Fermi velocity and density of states near the Fermi level of crystals of space group Pmm2

We calculated Fermi velocity and density of states near the Fermi level for 7 crystals of space group Pmm2 with SCAN, using VASP, and put the results in the table below. The geometries come from an earlier relaxation with PBE. The mean atomic mass is fixed by the formula alone and isn't an output of the calculations.

| crystal | mean atomic mass (u) | mean Fermi velocity (×10⁵ m/s) | DOS within 0.2 eV of the Fermi level (states/eV per atom) |
|---|---|---|---|
| Mn2CrCo | 55 | 2.7 | 1.15 |
| Mn2CoNi | 57 | 2.1 | 1.09 |
| TiTaCu2 | 89 | 3.6 | 0.69 |
| InBSbAs | 81 | 6.6 | 0.45 |
| InAuPdPt | 153 | 8.7 | 0.27 |
| AlInAsN | 58 | 7.5 | 0.26 |
| TaCrCN | 65 | 3.3 | 0.19 |

The highest Fermi velocity in the table belongs to InAuPdPt, at 8.7 ×10⁵ m/s, and the lowest to Mn2CoNi, at 2.1 ×10⁵ m/s. Roughly speaking, crystals with a higher Fermi velocity tend to have a higher mean atomic mass too. AlInAsN and TiTaCu2 don't follow the trend. The Fermi velocity of AlInAsN is 7.5 ×10⁵ m/s, that of TiTaCu2 3.6 ×10⁵ m/s, yet AlInAsN has the lower mean atomic mass: 58 u against 89 u. The 3 crystals that contain indium have a mean Fermi velocity of 7.6 ×10⁵ m/s, the rest 2.9 ×10⁵ m/s.